### Calculated maximum shift of a host atom, outward shift of the neighbours and defect formation energy for lithium vacancies

Below are 8 lithium vacancies with their maximum shift of a host atom, outward shift of the neighbours and defect formation energy. Each value was calculated in UPET with PET-OMAD-S.

```
crystal     crystal structure                                                                  defect  max. shift of a host atom (Å)  mean outward shift of neighbours (Å)  defect formation energy (eV)
Li2LaAl               Heusler                                            Li vacancy, cell of 31 atoms                           0.66                                 −0.24                         −0.09
Li2GaRh                 F-43m                    Li vacancy (next to 4 Li and 4 Rh), cell of 31 atoms                           0.12                                 −0.11                          1.12
LiAu2               CdI2 type  Li vacancy, +1.2% biaxial strain in the (0001) plane, cell of 26 atoms                           0.10                                 −0.04                          1.21
LiAg2                    P2/m                                            Li vacancy, cell of 23 atoms                           0.06                                 −0.02                          1.25
LiB2C4                   Cmmm                                            Li vacancy, cell of 27 atoms                           0.02                                  0.00                          2.13
NaLiSc2Te4             P4/mmm                                            Li vacancy, cell of 31 atoms                           0.10                                 −0.02                          2.22
LiPdPt6                P4/mmm                                            Li vacancy, cell of 31 atoms                           0.03                                 −0.02                          2.41
LiAsSe2                  C2/m                                            Li vacancy, cell of 31 atoms                           0.07                                  0.02                          2.67
```

The table shows a trend. Where the outward shift of the neighbours is larger, the defect formation energy is mostly higher. Compare the Li vacancy in LiB2C4 and the Li vacancy in LiPdPt6. The Li vacancy in LiB2C4 has the larger outward shift of the neighbours, 0.00 Å against −0.02 Å. But its defect formation energy is lower, 2.13 eV against 2.41 eV. The largest outward shift of the neighbours belongs to the Li vacancy in LiAsSe2 (0.02 Å). The smallest outward shift of the neighbours belongs to the Li vacancy in Li2LaAl (−0.24 Å). All defects carry no charge. Atoms are exchanged with the pure elements when computing the energies.